For 18 crystals that contain copper, the density of states near the Fermi level, Fermi velocity, mean nearest-neighbour distance and formation energy were calculated with r2SCAN using VASP, and the results are collected in the following table.

```
crystal                DOS within 0.2 eV of the Fermi level (states/eV per atom)  mean Fermi velocity (×10⁵ m/s)  mean nearest-neighbour distance (Å)  formation energy (eV/atom)
MgCuO2 (R3m)                                                                0.70                            1.99                               1.9368                     −1.6783
AlCoCu (half-Heusler)                                                       1.22                            2.63                               2.3993                      0.2765
CoCu (CsCl type)                                                            0.88                            3.69                               2.4383                      0.3035
Co2CuSn (Heusler)                                                           0.66                            3.15                               2.5448                      0.2134
TiCuRuW (P4mm)                                                              0.40                            4.07                               2.5859                     −0.0999
MnCu3 (Cu3Au type)                                                          0.45                            6.35                               2.6023                      0.0126
CuRu (WC type)                                                              1.19                            3.77                               2.6190                      0.3353
CuIr (R-3m)                                                                 1.13                            3.80                               2.6212                      0.0864
CuPd2Ge (Heusler)                                                           0.41                            8.02                               2.6249                     −0.3040
NbAlCuRu (Pmmm)                                                             0.44                            5.57                               2.6290                     −0.2879
V3Cu (Cu3Au type)                                                           1.56                            2.37                               2.6337                      0.1425
AlCuPt2 (I4/mmm)                                                            0.23                           10.09                               2.6383                     −0.7667
MgGaCu2 (I-4m2)                                                             0.29                            9.14                               2.6686                     −0.0800
CuIrMo2 (Pmm2)                                                              0.66                            4.13                               2.6887                     −0.0552
InCuAu (half-Heusler)                                                       0.38                           11.24                               2.6915                     −0.0384
Ti2AlCu (I4/mmm)                                                            1.08                            3.22                               2.7672                     −0.2558
InCu (CsCl type)                                                            0.38                           10.88                               2.8068                      0.1352
Zr3Cu (Cu3Au type)                                                          1.22                            2.80                               3.0420                      0.0668
```

Among these crystals, the highest density of states near the Fermi level belongs to V3Cu (1.56 states/eV per atom) and the lowest density of states near the Fermi level to AlCuPt2 (0.23 states/eV per atom). A tendency can be seen for the Fermi velocity to be lower in crystals whose density of states near the Fermi level is higher. For CuRu and MgCuO2 the tendency does not hold. With 1.19 states/eV per atom, the density of states near the Fermi level of CuRu is higher than the 0.70 states/eV per atom of MgCuO2, yet its Fermi velocity, 3.77 ×10⁵ m/s, is higher than 1.99 ×10⁵ m/s.